This table collects calculated values for 18 crystals of space group R3m. The properties shown are Debye temperature, formation energy and elastic constant C13, and every value comes from PET-MAD-S 1.6 calculations in UPET.

| crystal | elastic Debye temperature (K) | formation energy (eV/atom) | C13 (GPa) |
|---|---|---|---|
| Au4PbP10 | 285.61 | -0.159 | 49.3 |
| CdHgTeSe | 143.27 | -0.451 | 31.3 |
| ZnSiBi2 | 179.52 | 0.213 | 22.3 |
| TiMoN2 | 370.70 | -0.943 | 198.1 |
| Mg4CdSe5 | 240.25 | -1.330 | 31.2 |
| VGaC2 | 527.85 | 0.262 | 100.7 |
| CdZnS2 | 261.53 | -0.894 | 45.4 |
| Al3In2As2P3 | 352.81 | -0.541 | 35.1 |
| ScAl2InN4 | 779.67 | -1.166 | 86.3 |
| AlGa3TlP5 | 359.78 | -0.396 | 38.0 |
| TiTaNb2N4 | 507.47 | -1.333 | 206.2 |
| Si9GeSn6 | 311.42 | 0.144 | 34.5 |
| Al7As6P | 397.39 | -0.629 | 33.9 |
| ZrTiCS | 613.73 | -1.457 | 99.2 |
| SnPb3Te2Se2 | 172.98 | -0.532 | 32.5 |
| Al5As4P | 404.64 | -0.634 | 34.2 |
| MgSnN2 | 490.31 | -0.397 | 55.6 |
| MoSiC2 | 662.33 | 0.194 | 115.9 |

If we compare the Debye temperature with the formation energy, no clear pattern appears. Knowing one of them here does not tell us much about the other. It helps to compare groups. Among the 3 crystals that contain silicon, the formation energy averages 0.184 eV/atom, whereas the remaining crystals average -0.707 eV/atom. Among these crystals, the formation energy is highest for VGaC2, where it reaches 0.262 eV/atom. It is lowest for ZrTiCS, at -1.457 eV/atom.